## Calculated shear modulus and elastic constant C12 of crystals of three elements

MACE 0.3.16 calculations at the MACE-MPA-0 level gave the shear modulus and elastic constant C12 of 12 crystals of three elements shown in the table.

```
crystal,shear modulus (GPa),C12 (GPa)
Cs2MoCl6 (Fm-3m),3.41,3.0
ZrZn2In (P4/mmm),60.50,70.3
FeSiAs (half-Heusler),8.66,100.1
MgZn2O3 (P6_3mc),42.32,108.5
MgCo4O5 (R3m),43.36,117.8
Hf2NiIr (P4/mmm),28.93,146.6
Ni3IrSi4 (R3),61.83,151.8
Fe2Ni3Pt3 (P4mm),97.03,171.4
Hf4TaC5 (I4/mmm),219.58,180.4
TaNbCo6 (Fm-3m),112.76,186.8
CoMoP2 (P-3m1),101.21,192.2
VCoGe (P6_3/mmc),55.24,210.9
```

Of all crystals in the table, Hf4TaC5 has the highest shear modulus, at 219.58 GPa. Cs2MoCl6 has the lowest, at 3.41 GPa. Crystals with a higher shear modulus mostly also have a higher elastic constant C12. ZrZn2In has a higher shear modulus than Hf2NiIr (60.50 GPa against 28.93 GPa), but its elastic constant C12 is lower (70.3 GPa against 146.6 GPa).